The refractive index at 589 nm with excitons, exciton binding energy and energy of the first bright exciton of 9 crystals of four elements are shown below. They were computed with VASP 6.6.1 at the HSE06+BSE level. All structures were first relaxed with HSE06. The values were then calculated on these structures. The mean atomic mass is not a calculated result. It follows from the chemical formula.

| crystal | structure | refractive index at 589 nm, with excitons | binding energy of the lowest direct exciton (eV) | mean atomic mass (u) | first bright exciton (eV) |
|---|---|---|---|---|---|
| CaNbNO2 | P4mm | 2.257 | 0.560 | 36 | 2.9 |
| SrNbNO2 | P4mm | 2.287 | 0.419 | 45 | 3.1 |
| Li6PIO5 | F-43m | 1.856 | 0.723 | 22 | 6.2 |
| Sc2GeSnO7 | Cm | 1.986 | 0.595 | 36 | 5.0 |
| LiAgB2O4 | I-4 | 1.849 | 1.034 | 25 | 4.2 |
| ZrTiZn2O6 | R3 | 2.246 | 0.879 | 37 | 4.3 |
| TiZn2GeO6 | R3 | 2.229 | 0.819 | 35 | 4.0 |
| Zr2TiSnO8 | C222 | 2.112 | 1.163 | 40 | 4.1 |
| TiZn2SnO6 | R3 | 2.215 | 0.810 | 39 | 4.1 |

The lowest energy of the first bright exciton is found for CaNbNO2, with 2.9 eV. The highest is found for Li6PIO5, with 6.2 eV. The refractive index at 589 nm with excitons and the energy of the first bright exciton tend to move in opposite directions. A higher refractive index at 589 nm with excitons usually goes with a lower energy of the first bright exciton. ZrTiZn2O6 goes against this tendency when set beside Zr2TiSnO8. Its refractive index at 589 nm with excitons is higher (2.246 against 2.112). Its energy of the first bright exciton is higher (4.3 eV against 4.1 eV). The refractive index at 589 nm with excitons of Li6PIO5 and LiAgB2O4 is nearly the same (1.856 and 1.849). Their energy of the first bright exciton values, 6.2 eV and 4.2 eV, are clearly apart.